**Calculated elastic constant C12, elastic constant C11 and density for crystals of the Cu3Au type**

Using VASP and r2SCAN, the elastic constant C12, elastic constant C11 and density were calculated for 15 crystals of the Cu3Au type. The results are tabulated below.

| crystal | C12 (GPa) | C11 (GPa) | density (g/cm³) |
|---|---|---|---|
| TaRu3 | 241.94 | 418 | 13.79 |
| ScIr3 | 218.54 | 359 | 17.05 |
| AlPt3 | 197.50 | 353 | 17.26 |
| MnPt3 | 182.82 | 321 | 17.77 |
| ScPt3 | 169.46 | 319 | 16.55 |
| TaAg3 | 139.33 | 132 | 11.87 |
| InAu3 | 121.08 | 144 | 15.90 |
| Ti3Hg | 96.72 | 182 | 8.15 |
| ZrAl3 | 68.72 | 197 | 4.20 |
| ThSn3 | 60.95 | 100 | 9.15 |
| Mg3Ni | 54.62 | 78 | 3.16 |
| Mg3Bi | 38.10 | 54 | 4.90 |
| YAl3 | 36.65 | 171 | 3.70 |
| InCd3 | 35.79 | 83 | 8.28 |
| Mg3Sn | 26.90 | 93 | 3.62 |

The highest density in the table belongs to MnPt3 (17.77 g/cm³), and the lowest to Mg3Ni (3.16 g/cm³). There is a general tendency for the elastic constant C12 to increase along with the density, with some departures from it.

The trend does not hold for MnPt3 and TaRu3. Although the density of MnPt3 is higher (17.77 g/cm³ compared with 13.79 g/cm³), its elastic constant C12 of 182.82 GPa is lower than the 241.94 GPa of TaRu3. A second departure is seen for InCd3 relative to ZrAl3: the density of InCd3 is higher, 8.28 g/cm³ versus 4.20 g/cm³, whereas its elastic constant C12 is lower, 35.79 GPa versus 68.72 GPa.